Notes on work function and density of states near the Fermi level of films with (111) faces

I used VASP 6.6.1 with PBE to calculate the work function and density of states near the Fermi level of the 10 films with (111) faces in this table. The structures were relaxed beforehand with PBEsol, not with the method used here.

| crystal | crystal structure | film | work function (eV) | DOS within 0.2 eV of the Fermi level (states/eV per atom) |
|---|---|---|---|---|
| TiPt3(111) | Cu3Au type | 11.3 Å | 5.207 | 0.4 |
| FeCo(111) | – | 8 Å, Co at the surface | 5.190 | 1.7 |
| Cu(111) | fcc | 10.3 Å | 4.796 | 0.3 |
| Fe3Ni3Ge2(111) | – | 8 Å, Ni at the surface | 4.718 | 1.1 |
| Fe3Ge(111) | Cu3Au type | 8.3 Å | 4.646 | 0.7 |
| NiSi2(111) | fluorite | 18.7 Å | 4.534 | 0.3 |
| W(111) | Pm-3n | 8.4 Å | 4.415 | 0.9 |
| Al3Cu(111) | Cu3Au type | 4.5 Å | 4.242 | 0.7 |
| Ni3Cu2Si4(111) | – | 9 Å, Cu at the surface | 4.212 | 0.4 |
| Ta(111) | bcc | 6.6 Å | 3.771 | 1.1 |

Set side by side, the densities of states near the Fermi level and work functions of these crystals show no clear pattern. Mean density of states near the Fermi level: 1.2 states/eV per atom for the 3 crystals that contain iron, 0.6 states/eV per atom for the others.